### Band gaps of crystals that contain potassium

The table below collects the band gaps for 10 crystals that contain potassium, computed with PBEsol in FLEUR. These calculations start from structures relaxed earlier with another method, namely PBE. As for the mean atomic mass, that's read straight off the formula rather than computed.

| crystal | band gap (eV) | mean atomic mass (u) |
|---|---|---|
| KMgF3 (cubic perovskite) | 6.8 | 24.08 |
| RbK3F4 (Cmmm) | 5.7 | 34.84 |
| KCdF3 (cubic perovskite) | 2.9 | 41.70 |
| KZrAuS3 (Cmcm) | 0.6 | 70.58 |
| K5Ca2P3 (I4/mmm) | 0.4 | 36.86 |
| K2Pb2SbP (P3m1) | 0.3 | 107.55 |
| Rb3K3Au2O2 (P-4m2) | 0.2 | 79.96 |
| K4Cd2CS2 (P4/mmm) | 0.0 | 50.82 |
| KBiO3 (cubic perovskite) | 0.0 | 59.21 |
| KW (CsCl type) | 0.0 | 111.47 |

Broadly, crystals with a larger band gap have a lower mean atomic mass, though not every pair follows this. Take K2Pb2SbP and K4Cd2CS2, though. The band gap of K2Pb2SbP is larger, 0.3 eV to 0.0 eV, but its mean atomic mass, at 107.55 u, is higher than the 50.82 u of K4Cd2CS2. Next, Rb3K3Au2O2 and KBiO3 give us one more exception. Even though Rb3K3Au2O2 has the larger band gap (0.2 eV, compared with 0.0 eV for KBiO3), the mean atomic mass of Rb3K3Au2O2 is higher, at 79.96 u against 59.21 u. If we take just the 3 crystals that contain fluorine, their band gap averages 5.1 eV, against 0.2 eV for the other crystals. So keep in mind that some of these crystals exist only on paper. Calculations of this kind cannot say whether all of them can be made.